## Worked example with rhenium-doped crystals and their maximum atomic spin moment, maximum gap near the Fermi level, distance to the site's neighbours and substitution energy

In this example we computed the maximum atomic spin moment, maximum gap near the Fermi level, distance to the site's neighbours and substitution energy of 7 rhenium-doped crystals. Every calculation used PBEsol and was run in the unnamed plane-wave code.

```
crystal  crystal structure                      defect  max. spin moment of an atom (μB)  max. gap near the Fermi level (eV)  mean distance to neighbours (Å)  substitution energy (eV)
ZnS               wurtzite  Re-doped, cell of 48 atoms                             0.390                               1.411                           2.2883                      5.01
ZnTe           zinc blende  Re-doped, cell of 32 atoms                             0.493                               0.610                           2.5677                      4.69
SiO2              P4_2/mnm  Re-doped, cell of 48 atoms                             0.500                               2.084                           1.9433                      6.47
MgO              rock salt  Re-doped, cell of 54 atoms                             0.585                               3.325                           2.1786                      7.74
LaNbO4              I4_1/a  Re-doped, cell of 48 atoms                             0.870                               2.602                           1.8509                      5.66
TaInO4                P2/c  Re-doped, cell of 24 atoms                             0.927                               2.276                           1.9659                      5.72
PbTiO3                P4mm  Re-doped, cell of 40 atoms                             1.289                               0.664                           2.4350                      4.06
```

The substitution energy and the maximum gap near the Fermi level tended to move together. Crystals whose substitution energy was higher mostly had a maximum gap near the Fermi level that was larger. The trend breaks for Re-doped SiO2 and Re-doped LaNbO4. Although the substitution energy of Re-doped SiO2 is higher (6.47 eV, compared with 5.66 eV for Re-doped LaNbO4), the maximum gap near the Fermi level of Re-doped SiO2 is smaller (2.084 eV, compared with 2.602 eV). The highest substitution energy in the table belonged to Re-doped MgO, with 7.74 eV, and the lowest to Re-doped PbTiO3, with 4.06 eV. All defects were treated as neutral, and their energies were given for atoms exchanged with the pure elements.